## Crystals of space group I4/mmm: formation energy and mean nearest-neighbour distance

This table holds 11 crystals of space group I4/mmm. Each row gives the formation energy and mean nearest-neighbour distance, calculated with PBEsol in the unnamed plane-wave code.

```json
[
  {"crystal": "Ti8Cr", "formation energy (eV/atom)": 0.083, "mean nearest-neighbour distance (Å)": 2.65},
  {"crystal": "Fe2PdPt5", "formation energy (eV/atom)": -0.167, "mean nearest-neighbour distance (Å)": 2.72},
  {"crystal": "BaMoSb2", "formation energy (eV/atom)": -0.378, "mean nearest-neighbour distance (Å)": 2.98},
  {"crystal": "Al2Ni", "formation energy (eV/atom)": -0.394, "mean nearest-neighbour distance (Å)": 2.52},
  {"crystal": "NbPt8", "formation energy (eV/atom)": -0.396, "mean nearest-neighbour distance (Å)": 2.74},
  {"crystal": "Zn3Sn2As2O2", "formation energy (eV/atom)": -0.513, "mean nearest-neighbour distance (Å)": 2.38},
  {"crystal": "BaCu2As2", "formation energy (eV/atom)": -0.542, "mean nearest-neighbour distance (Å)": 2.62},
  {"crystal": "Sc2Al2As3N", "formation energy (eV/atom)": -0.842, "mean nearest-neighbour distance (Å)": 2.32},
  {"crystal": "Sr2CoCu2S2O2", "formation energy (eV/atom)": -1.403, "mean nearest-neighbour distance (Å)": 2.26},
  {"crystal": "CrRe2MoO12", "formation energy (eV/atom)": -1.707, "mean nearest-neighbour distance (Å)": 1.83},
  {"crystal": "SrCa5Nb2O8", "formation energy (eV/atom)": -2.483, "mean nearest-neighbour distance (Å)": 2.31}
]
```

The mean nearest-neighbour distance and the formation energy tend to rise together. A larger mean nearest-neighbour distance usually goes with a higher formation energy. An exception is BaMoSb2 against Ti8Cr: BaMoSb2 has the larger mean nearest-neighbour distance of the two (2.98 Å against 2.65 Å), yet its formation energy of -0.378 eV/atom is lower than that of Ti8Cr (0.083 eV/atom). The mean formation energy is -1.526 eV/atom for the 4 crystals that contain oxygen and -0.377 eV/atom for all others.